## Crystals that contain tellurium: band gaps

Calculations with PBE+D3(BJ) in GPAW 26.7.0 with local orbitals give the band gaps of the 11 crystals that contain tellurium listed in the table below. The mean atomic mass in the table is not a result of the calculations. It follows directly from the formula.

```
crystal       structure  mean atomic mass (u)  band gap (eV)
In3Sb3Te5Se4         Cm                   111          0.000
InBiSb2Te6           Cm                   133          0.000
In3Sb3Te8Se          Cm                   121          0.000
In4TeSe2S          P3m1                    97          0.160
BiSbTeSe2          C2/m                   123          0.269
BiSb3Te2Se4          Pm                   115          0.273
AlGa2InTe4         P3m1                    99          0.302
GaInTeSe           P3m1                    98          0.343
Te2S                 C2                    96          0.479
TeS2                 C2                    64          0.898
Al4TeSe2S            P3                    53          1.171
```

It is useful to split the table. The 4 crystals that contain sulfur average 0.677 eV in band gap, while the others average 0.170 eV. A higher mean atomic mass mostly goes together with a smaller band gap in this table, although some crystals depart from this. One departure from the rule is found in BiSbTeSe2, whose mean atomic mass of 123 u is higher than the 111 u of In3Sb3Te5Se4, while its band gap of 0.269 eV is larger than the 0.000 eV of In3Sb3Te5Se4.

With PBE+D3(BJ), calculated band gaps tend to come out smaller than the measured values. A word of caution is in order: the calculations do not establish that each of these crystals can be made, and some of them exist only on paper.